Calculated density and lattice parameter a of crystals of space group Fd-3m that contain sulfur

This table holds calculated density and lattice parameter a for 14 crystals of space group Fd-3m that contain sulfur. The calculations used PBE and were run in VASP 6.6.1. Mean atomic mass comes from the chemical formula, not from the calculations.

```
crystal  density (g/cm³)  mean atomic mass (u)   a (Å)
TiS2                3.15                 37.33   9.817
KFe2S6              3.05                 38.13  11.431
Fe3S4               4.62                 42.25   9.478
Ni3S4               4.78                 43.47   9.459
Co3S4               5.06                 43.58   9.288
Zn3S4               4.06                 46.34  10.205
CsAlS2              2.80                 56.00  10.206
KRe2S6              4.30                 67.10  12.307
KOs2S6              4.68                 67.99  12.019
AgReS4              4.38                 70.39  10.858
RbOs2S6             4.96                 73.14  12.083
CsOs2S6             5.21                 78.41  12.164
HfS2                5.77                 80.87  10.378
Sn2SeS              5.49                 87.11  11.899
```

A higher mean atomic mass tends to go with a higher density. This is a tendency, not a strict rule. Compare AgReS4 with Co3S4. The mean atomic mass is 70.39 u for AgReS4 and 43.58 u for Co3S4. The density is 4.38 g/cm³ for AgReS4 and 5.06 g/cm³ for Co3S4, so AgReS4 has the lower density despite its higher mean atomic mass.

AgReS4 is less dense than Co3S4 even though its atoms are heavier. This is because its atoms take up more room, at 26.669 Å³ per atom against 14.307 Å³. For HfS2 the density is 5.77 g/cm³, the highest value here. For CsAlS2 it is 2.80 g/cm³, the lowest value. Consider KOs2S6 4.68 g/cm³, RbOs2S6 4.96 g/cm³, CsOs2S6 5.21 g/cm³. Only one element differs, moving down a group, and the density rises throughout.